Crystals of space group P4_2/mnm that contain oxygen: band gaps

Calculated with r2SCAN in VASP: band gaps of 7 crystals of space group P4_2/mnm that contain oxygen. The crystal structures were relaxed beforehand with PBE. Mean atomic mass is a property of the formula, not a result of these runs.

| crystal | band gap (eV) | mean atomic mass (u) |
|---|---|---|
| TiO2 | 2.2 | 27 |
| HfO2 | 4.4 | 70 |
| CdO | 0.2 | 64 |
| Ta2ZnO6 | 3.3 | 58 |
| ZrO2 | 4.1 | 41 |
| MoO2 | 0.0 | 43 |
| SrLi4B2O6 | 4.8 | 18 |

No clear link between band gap and mean atomic mass appears here.